Here the calculated maximum atomic spin moment and gap between filled and empty levels are shown for 13 point defects in crystals that contain germanium. The values come from HSE06 calculations carried out in VASP. The calculations start from structures that were relaxed earlier with r2SCAN.

| crystal | crystal structure | defect | max. spin moment of an atom (μB) | gap between filled and empty levels (eV) |
|---|---|---|---|---|
| GeO2 | P4_2/mnm | B-doped, cell of 24 atoms | 0.3 | 0.000 |
| Si2GeSn | P3m1 | Si vacancy (next to 1 Ge and 3 Sn), cell of 35 atoms | 0.0 | 0.000 |
| ZnGeN2 | R-3m | Zn vacancy, cell of 27 atoms | 0.1 | 0.000 |
| Ge3Sn3N8 | R-3m | Al-doped, cell of 28 atoms | 0.1 | 0.000 |
| Si2GeSnO8 | Cmm2 | Si vacancy (site 1 of 2), cell of 23 atoms | 0.6 | 0.079 |
| ZrHf2GeO8 | I-42m | F interstitial, cell of 25 atoms | 0.3 | 0.322 |
| Ba2ZnGe2O7 | P-42_1m | Ba vacancy, cell of 23 atoms | 0.3 | 0.390 |
| Si3Ge2SnN8 | Pm | In-doped, cell of 28 atoms | 0.5 | 0.526 |
| SiGe2Sn3N8 | Imm2 | N interstitial, cell of 29 atoms | 0.4 | 0.945 |
| Si5GeN8 | I-4 | N vacancy (next to 1 Ge and 2 Si), cell of 27 atoms | 0.2 | 1.218 |
| Si3Ge3N8 | P-6 | Ge vacancy, cell of 27 atoms | 0.6 | 1.617 |
| GeSnO4 | Pnc2 | Ge vacancy, cell of 23 atoms | 0.7 | 1.911 |
| GeNi2O4 | spinel | H-doped, cell of 28 atoms | 1.7 | 2.095 |

Across most of the table, the crystals with a larger maximum atomic spin moment are also the ones with a larger gap between filled and empty levels. The N vacancy in Si5GeN8 and the Si vacancy in Si2GeSnO8 are one counterexample. The maximum atomic spin moment of the Si vacancy in Si2GeSnO8 (0.6 μB) is larger than that of the N vacancy in Si5GeN8 (0.2 μB), but the gap between filled and empty levels of the Si vacancy in Si2GeSnO8 (0.079 eV) is smaller than that of the N vacancy in Si5GeN8 (1.218 eV).